### Minimum optical phonon frequency, maximum zone-centre phonon frequency without LO shift and mean nearest-neighbour distance of crystals of space group P-3m1

Calculated values of the minimum optical phonon frequency, maximum zone-centre phonon frequency without LO shift and mean nearest-neighbour distance for 9 crystals of space group P-3m1 are collected in the table. The calculations used PET-OMat-S in UPET. Unlike the other columns, the mean atomic mass is not calculated but taken from the formula.

| crystal | min. optical phonon at Γ (cm⁻¹) | max. phonon at Γ, no LO shift (cm⁻¹) | mean nearest-neighbour distance (Å) | mean atomic mass (u) |
|---|---|---|---|---|
| SrMg2N2 | 132.9 | 474.54 | 2.2961 | 32.8 |
| ZrWN2 | 131.4 | 760.78 | 2.2303 | 75.8 |
| Al3Cu2 | 118.0 | 343.63 | 2.4709 | 41.6 |
| TiAl2Pt3 | 76.3 | 314.35 | 2.6184 | 114.5 |
| Ta2WC3 | 69.7 | 640.43 | 2.2157 | 97.0 |
| ZrTaAlC | 64.0 | 636.28 | 2.3967 | 77.8 |
| Co6Cu | 31.6 | 294.00 | 2.4547 | 59.6 |
| Fe2Pd | -34.5 | 244.25 | 2.6005 | 72.7 |
| FePd | -77.6 | 244.60 | 2.6002 | 81.1 |

Of all the crystals listed, SrMg2N2 has the highest minimum optical phonon frequency (132.9 cm⁻¹) and FePd the lowest (-77.6 cm⁻¹). A higher minimum optical phonon frequency mostly goes with a higher maximum zone-centre phonon frequency without LO shift in this table. Compare SrMg2N2 with Ta2WC3. The minimum optical phonon frequency of SrMg2N2 is higher (132.9 cm⁻¹ against 69.7 cm⁻¹), while its maximum zone-centre phonon frequency without LO shift is lower (474.54 cm⁻¹ against 640.43 cm⁻¹). A second exception involves Al3Cu2 and ZrTaAlC. Al3Cu2 has the higher minimum optical phonon frequency (118.0 cm⁻¹ against 64.0 cm⁻¹), yet its maximum zone-centre phonon frequency without LO shift of 343.63 cm⁻¹ is lower than the 636.28 cm⁻¹ found for ZrTaAlC. Imaginary phonon frequencies appear in this table with a minus sign. Any such value indicates that the structure, as given, is not stable.